### Results for crystals that contain oxygen: maximum zone-centre phonon frequency without LO shift, minimum direct gap and effective hole mass

Calculated with PBEsol in the unnamed plane-wave code, the maximum zone-centre phonon frequency without LO shift, minimum direct gap and effective hole mass of 8 crystals that contain oxygen are collected in the table below.

| crystal | structure | max. phonon at Γ, no LO shift (cm⁻¹) | minimum direct gap (eV) | hole mass (mₑ) |
|---|---|---|---|---|
| ZnRh2O4 | spinel | 600.50 | 0.87 | 2.3 |
| KLiTa2O6 | R32 | 927.91 | 2.58 | 2.2 |
| HfTiZn2O6 | R3 | 751.00 | 3.22 | 2.2 |
| ScInCdO4 | R3m | 575.07 | 1.27 | 2.1 |
| VGa3O7 | R3m | 994.74 | 3.37 | 2.0 |
| La2SiGeO7 | Cm | 946.83 | 4.34 | 1.5 |
| BaHfAl2O6 | R32 | 750.68 | 3.25 | 1.0 |
| CaAg2O2 | I4_1/amd | 562.86 | 1.39 | 0.4 |

La2SiGeO7 has the largest minimum direct gap, 4.34 eV, while ZnRh2O4 has the smallest, 0.87 eV. Where the minimum direct gap is larger, the maximum zone-centre phonon frequency without LO shift is usually higher too. The tendency fails for BaHfAl2O6 and KLiTa2O6. Although BaHfAl2O6 has the larger minimum direct gap, 3.25 eV against 2.58 eV, its maximum zone-centre phonon frequency without LO shift of 750.68 cm⁻¹ is lower than the 927.91 cm⁻¹ of KLiTa2O6.

Whether every one of these crystals can be made is not settled by such calculations. Some are known only on paper.